We calculated the lattice parameter a, elastic constant C11, elastic constant C44 and elastic constant C13 of 12 crystals of space group I-42d that contain arsenic with PET-MAD-S 1.6, using UPET, and the results are given below.

| crystal | a (Å) | C11 (GPa) | C44 (GPa) | C13 (GPa) |
|---|---|---|---|---|
| CdPbAs2 | 6.22 | 65.09 | 27 | 42 |
| CdSnAs2 | 6.15 | 71.94 | 31 | 45 |
| In2AsP | 6.00 | 82.93 | 37 | 49 |
| ZnSnAs2 | 5.87 | 85.94 | 44 | 44 |
| CdGeAs2 | 5.99 | 91.61 | 39 | 48 |
| SiSnAs2 | 6.79 | 97.35 | 16 | 33 |
| CdSiAs2 | 5.92 | 98.73 | 46 | 50 |
| ZnGeAs2 | 5.68 | 99.76 | 51 | 48 |
| SiPbAs2 | 6.89 | 106.20 | 16 | 36 |
| BeGeAs2 | 5.41 | 118.97 | 64 | 45 |
| BSi2As | 5.08 | 180.78 | 96 | 71 |
| CuAsN2 | 4.58 | 222.28 | 99 | 129 |

The smallest lattice parameter a in the table belonged to CuAsN2 (4.58 Å), the largest to SiPbAs2 (6.89 Å). Where the elastic constant C44 was higher, the lattice parameter a was usually smaller. CdSiAs2 and ZnSnAs2 went against this. CdSiAs2 had the higher elastic constant C44, 46 GPa against 44 GPa, but its lattice parameter a, 5.92 Å, was larger than the 5.87 Å of ZnSnAs2. In the series CdSiAs2 5.92 Å, CdGeAs2 5.99 Å, CdSnAs2 6.15 Å, CdPbAs2 6.22 Å, where one element moved down its group, the lattice parameter a rose at each step.